Crystals of three elements: calculated volume per atom, minimum optical phonon frequency and maximum zone-centre phonon frequency without LO shift

Calculated values of the volume per atom, minimum optical phonon frequency and maximum zone-centre phonon frequency without LO shift are reported for 12 crystals of three elements. VASP was used throughout, with PBE as the method.

```
crystal  structure  volume per atom (Å³)  min. optical phonon at Γ (cm⁻¹)  max. phonon at Γ, no LO shift (cm⁻¹)
SnSiO4        P6_3                 19.82                           −64.79                               1105.16
LiNbO3        P4mm                 12.87                           167.96                                769.60
MgZrO3         R3c                 11.76                           187.56                                715.75
TiCrC2      P4/mmm                  9.39                           216.79                                706.68
Ga3AlN4      P-43m                 11.48                           185.94                                675.38
Sc5AlN6       C2/m                 11.06                           159.30                                656.27
Ge2Se3S         C2                 28.57                            48.02                                346.59
NaYbS2        R-3m                 22.11                           115.38                                278.09
Sr4Bi2O     I4/mmm                 32.26                           −55.52                                264.08
TiPdPt2       P4mm                 15.52                            65.25                                260.14
TaWGe2      P4/mmm                 17.65                           −91.17                                256.95
TiMnCo2    Heusler                 12.44                           213.14                                252.94
```

A higher minimum optical phonon frequency is generally accompanied by a smaller volume per atom, although the trend is not strict. A deviation is observed for Ge2Se3S compared with TaWGe2. Its minimum optical phonon frequency is higher (48.02 cm⁻¹ against −91.17 cm⁻¹), but its volume per atom (28.57 Å³) is larger than that of TaWGe2 (17.65 Å³). Of all entries, Sr4Bi2O shows the largest volume per atom (32.26 Å³) and TiCrC2 the smallest (9.39 Å³).

In the table, negative frequencies denote imaginary modes, and any such mode shows that the structure is unstable in the form considered.